# Films with (111) faces: ionisation energy, surface energy, electron affinity and band gap

The following table gives the calculated ionisation energy, surface energy, electron affinity and band gap for each of 10 films with (111) faces. All values were obtained with r2SCAN in VASP 6.6.1.

| crystal | crystal structure | film | ionisation energy (eV) | surface energy (J/m²) | electron affinity (eV) | band gap (eV) |
|---|---|---|---|---|---|---|
| CdF2(111) | fluorite | 9.3 Å | 8.6 | 0.475 | 4.69 | 3.915 |
| Rb2SnCl6(111) | Fm-3m | 5.8 Å | 7.2 | 0.086 | 3.78 | 3.466 |
| Na2S(111) | antifluorite | 15.1 Å | 4.2 | 0.295 | 1.17 | 3.015 |
| K2S(111) | antifluorite | 17.2 Å | 3.3 | 0.204 | 0.76 | 2.575 |
| Rb2SnBr6(111) | Fm-3m | 6.1 Å | 6.7 | 0.075 | 4.51 | 2.187 |
| Cs2SnBr6(111) | Fm-3m | 18.7 Å | 6.5 | 0.080 | 4.59 | 1.954 |
| K2PtBr6(111) | Fm-3m | 17.3 Å | 6.5 | 0.083 | 5.06 | 1.463 |
| Mg2Ge(111) | antifluorite | 3.7 Å | 3.6 | 0.698 | 2.54 | 1.050 |
| Ca2Si(111) | antifluorite | 4.1 Å | 2.8 | 0.537 | 1.92 | 0.883 |
| Mg2Sn(111) | antifluorite | 15.6 Å | 3.4 | 0.506 | 2.94 | 0.456 |

In most cases, the crystals whose electron affinity is larger are also those whose ionisation energy is higher. The tendency does not hold in every case. Compare K2PtBr6(111) and Rb2SnCl6(111): the former has the larger electron affinity (5.06 eV against 3.78 eV), but its ionisation energy is lower (6.5 eV against 7.2 eV). A further exception should be recorded. Of Mg2Sn(111) and Na2S(111), it is Mg2Sn(111) that has the larger electron affinity (2.94 eV, compared with 1.17 eV for Na2S(111)). Nevertheless, its ionisation energy is lower, with 3.4 eV for Mg2Sn(111) and 4.2 eV for Na2S(111). Of the crystals in the table, CdF2(111) has the highest ionisation energy, at 8.6 eV, and Ca2Si(111) the lowest, at 2.8 eV.